Computed minimum direct gap, surface energy, ionisation energy and electron affinity of films that contain tungsten

Tabulated are calculated minimum direct gap, surface energy, ionisation energy and electron affinity (r2SCAN, GPAW 26.7.0) for 9 films that contain tungsten.

| crystal | crystal structure | film | minimum direct gap (eV) | surface energy (J/m²) | ionisation energy (eV) | electron affinity (eV) |
|---|---|---|---|---|---|---|
| Ag4WO4(001) | I4/mmm | 4.8 Å | 1.628 | 0.324 | 5.4 | 3.74 |
| BaWO4(001) | I4_1/a | 12.5 Å | 4.997 | 0.445 | 7.2 | 2.20 |
| ZnWO4(010) | P2/c | 11.4 Å | 3.550 | 0.468 | 7.4 | 4.05 |
| SrWO4(001) | I4_1/a | 5.9 Å | 4.933 | 0.523 | 7.4 | 2.44 |
| CaWO4(101) | I4_1/a | 9.5 Å | 4.701 | 0.695 | 6.3 | 1.65 |
| TiWO4(100) | Pmn2_1 | 5.7 Å | 0.369 | 1.212 | 4.2 | 3.83 |
| Sr2MgWO6(100) | I4/m | 11.0 Å | 2.168 | 1.488 | 5.6 | 3.41 |
| WSiC2(11-20) | R3m | 6.2 Å | 0.428 | 2.048 | 4.7 | 4.55 |
| WMoSi2C4(11-20) | P3m1 | 4.6 Å | 0.353 | 2.107 | 4.9 | 4.61 |

Ionisation energy and minimum direct gap tend to increase together across the table. Compared with BaWO4(001), ZnWO4(010) has a higher ionisation energy, 7.4 eV against 7.2 eV, but a smaller minimum direct gap, 3.550 eV against 4.997 eV. Among these crystals, BaWO4(001) shows the largest minimum direct gap and WMoSi2C4(11-20) the smallest, with 4.997 eV and 0.353 eV.